Longitudinal speed of sound and formation energy of crystals of space group I-42m that contain tellurium

All values in this table were calculated with r2SCAN, using the unnamed code. It covers the longitudinal speed of sound and formation energy of 11 crystals of space group I-42m that contain tellurium.

```
crystal	longitudinal speed of sound (km/s)	formation energy (eV/atom)
Th4As3PTe4	3.87	-1.358
Ca2AlAgTe4	3.10	-0.998
K2AlInTe4	2.86	-0.925
Zn4TeSe2S	4.47	-0.793
Li2HgSiTe4	2.98	-0.542
Zn2AlAgTe4	3.76	-0.497
In2HgTe4	2.71	-0.408
Ga2HgTe4	2.95	-0.359
ZnCu2GeTe4	3.87	-0.228
AlNi2AgTe4	3.59	-0.178
Au2HgSiTe4	3.10	-0.070
```

The formation energy did not follow the longitudinal speed of sound in any evident way. Of all entries, Au2HgSiTe4 had the highest formation energy (-0.070 eV/atom) and Th4As3PTe4 the lowest (-1.358 eV/atom).